For 15 crystals of space group P3m1, the following table gives the formation energy, mean nearest-neighbour distance and density as calculated with MACE-MPA-0 in MACE. The mean atomic mass is included for reference and follows from the formula alone.

```
crystal      formation energy (eV/atom)  mean atomic mass (u)  mean nearest-neighbour distance (Å)  density (g/cm³)
CuAuSnBi                          -0.05                   147                               2.7343            10.70
In2CuAu6Pd                        -0.05                   158                               2.7072            12.90
Pt7SiGe                           -0.25                   163                               2.5199            17.13
Al2GaCu2                          -0.14                    50                               2.4748             5.56
TiPdRuSi6                         -0.26                    47                               2.4672             4.96
NaCuCl2                           -1.13                    39                               2.4472             2.64
CoNi2Pd3Si3                       -0.27                    64                               2.3263             7.25
Zr5NbC3N3                         -1.27                    52                               2.3020             7.02
GaCuS2                            -0.51                    49                               2.2779             4.24
Hf2GeSnC2                          0.14                    95                               2.2166             8.53
ZrWC2                             -0.01                    75                               2.1096             8.85
Zn2HgO3                           -1.10                    63                               2.0374             7.41
HgSiPN                             0.09                    68                               2.0051             6.37
Ga5InN6                           -0.40                    46                               1.9747             6.15
ZrSn3O8                           -1.86                    48                               1.9491             2.61
```

Of all the crystals in the table, Hf2GeSnC2 has the highest formation energy at 0.14 eV/atom, while ZrSn3O8 has the lowest formation energy at -1.86 eV/atom. If you sort the crystals by formation energy, the mean atomic mass generally climbs along with it, if not at every single step. Not all crystals follow this pattern. The formation energy is higher for HgSiPN (0.09 eV/atom) than for Pt7SiGe (-0.25 eV/atom), whereas the mean atomic mass of HgSiPN (68 u) is lower than that of Pt7SiGe (163 u). TiPdRuSi6 is a further exception. Its formation energy is higher than that of Zr5NbC3N3 (-0.26 eV/atom against -1.27 eV/atom), yet its mean atomic mass is lower than that of Zr5NbC3N3 (47 u against 52 u). If we split the table, the 3 crystals that contain zirconium come to a mean formation energy of -1.05 eV/atom, against -0.33 eV/atom for all others.